**Mean nearest-neighbour distance and density of states near the Fermi level across films that contain aluminium**

I ran PBE calculations in Quantum ESPRESSO for 9 films that contain aluminium, and the table collects the resulting mean nearest-neighbour distance and density of states near the Fermi level.

```
crystal	crystal structure	film	mean nearest-neighbour distance (Å)	DOS within 0.2 eV of the Fermi level (states/eV per atom)
AlCu2IN2(100)	I-4m2	7.6 Å	2.02	0.65
TiAlNi2(110)	Heusler	4.2 Å	2.41	1.16
Al2Cu(10-10)	CdI2 type	7.5 Å	2.50	0.34
Al2CuAg(100)	Imm2	8.7 Å	2.59	0.40
Al3Cu(11-20)	R-3m	4.3 Å	2.65	0.41
AlAg(11-20)	R-3m	5.9 Å	2.67	0.32
La2AlPtSi2(100)	Imm2	8.5 Å	2.67	0.69
ZrAl2(10-10)	P6_3/mmc	9.2 Å	2.75	0.61
ZrAl3(100)	I4/mmm	5.9 Å	2.78	0.68
```

I could not see any consistent connection between the mean nearest-neighbour distances and the densities of states near the Fermi level in this set. At the top end of the mean nearest-neighbour distance column sits ZrAl3(100) with 2.78 Å. At the bottom end sits AlCu2IN2(100) with 2.02 Å.